### Volume per atom and band gap on the k-point mesh of crystals that contain oxygen

The table below gives the calculated volume per atom and band gap on the k-point mesh of 15 crystals that contain oxygen, obtained with PBE+U in VASP. A gap below 0.1 eV counts as zero.

| crystal | volume per atom (Å³) | gap on the k-point mesh (eV) |
|---|---|---|
| NbCrBi3O9 (P2_1) | 13.65 | 0.88 |
| Sr4Cr6MoO16 (C2) | 18.07 | 1.39 |
| Ba2CrIrO6 (Fm-3m) | 13.15 | 0.00 |
| RbVReO6 (Ima2) | 15.67 | 1.30 |
| CrSnO2F2 (C2/c) | 14.39 | 0.00 |
| BaV2O4 (Pca2_1) | 13.80 | 1.44 |
| MnFeAuO4 (Pnma) | 12.02 | 0.00 |
| Nb2Mn2Co2O9 (P1) | 11.66 | 1.99 |
| La5MnOs3O16 (P-1) | 13.28 | 0.00 |
| NiAs3O9 (Cc) | 13.91 | 1.41 |
| V2ZnPb3O9 (P-3m1) | 12.73 | 1.73 |
| Fe2SeO6 (P321) | 10.41 | 1.70 |
| Ba3NiRuO7 (I4mm) | 14.88 | 0.00 |
| Nb2CdFeO7 (Ima2) | 13.28 | 1.86 |
| Na2NbNi3O8 (R-3m) | 12.01 | 0.00 |

The largest volume per atom belongs to Sr4Cr6MoO16 (18.07 Å³), the smallest volume per atom to Fe2SeO6 (10.41 Å³). In this table there is no clear relation between volume per atom and band gap on the k-point mesh. Although their volumes per atom are close, at 13.15 Å³ for Ba2CrIrO6 and 13.28 Å³ for Nb2CdFeO7, the band gaps on the k-point mesh differ clearly: 0.00 eV against 1.86 eV. Averaged over the 3 crystals that contain iron, the volume per atom is 11.90 Å³. For the others it is 13.93 Å³.

Whether each of these crystals can actually be made is not something these calculations show. Some exist only on paper.